## Young's modulus, bulk modulus and density across crystals of space group Imm2

We calculated the Young's modulus, bulk modulus and density of 7 crystals of space group Imm2 with MACE-MPA-0, using MACE 0.3.16, and collect the values below.

```
crystal     Young's modulus (GPa)  bulk modulus (GPa)  density (g/cm³)
Al3SbP2                     97.86                  80            3.145
GaB2P3                     139.90                 102            3.649
Mn2CdSe2S                   34.04                  44            4.326
Si6GeSn2C7                 162.13                 136            4.440
Zn3Te2Se                    57.64                  48            5.308
CoNi3Rh                    264.74                 216            9.546
TaVWC3                     406.95                 334           12.167
```

Ordering the crystals by bulk modulus and by Young's modulus gives identical sequences. TaVWC3 reaches the highest Young's modulus in the table (406.95 GPa), while Mn2CdSe2S has the lowest (34.04 GPa).